### Comparing maximum zone-centre phonon frequency without LO shift, formation energy and volume per atom among crystals that contain molybdenum

In this example we consider 9 crystals that contain molybdenum. For each of them the maximum zone-centre phonon frequency without LO shift, formation energy and volume per atom were calculated at the PET-MAD-S 1.6 level using UPET 0.3.1, and the results are collected in the following table.

| crystal | structure | max. phonon at Γ, no LO shift (cm⁻¹) | formation energy (eV/atom) | volume per atom (Å³) |
|---|---|---|---|---|
| Ti2MoN3 | I4/mmm | 572.20 | -1.39 | 9.685 |
| TaMoN2 | P-6m2 | 653.72 | -0.73 | 10.352 |
| NbMo3C2N2 | Pmm2 | 630.08 | -0.54 | 10.511 |
| HfMo2N3 | Cm | 567.90 | -0.90 | 10.723 |
| Mg2MoBrN2 | P-6m2 | 633.07 | -0.70 | 13.621 |
| NbMo5 | Cmmm | 222.68 | -0.02 | 16.127 |
| Nb2WMo2 | C2/m | 209.78 | -0.04 | 16.673 |
| NbMoAs2 | P2_1/m | 275.69 | -0.50 | 17.162 |
| Tl2MoB2 | Imm2 | 816.25 | 0.67 | 17.225 |

When we compare formation energy and volume per atom, we find that the two tend to rise together: a higher formation energy mostly goes with a larger volume per atom. Not every crystal fits this picture. For NbMo5 the formation energy is -0.02 eV/atom, which is higher than the -0.50 eV/atom of NbMoAs2, but for NbMoAs2 the volume per atom is 17.162 Å³, and that of NbMo5, 16.127 Å³, is smaller.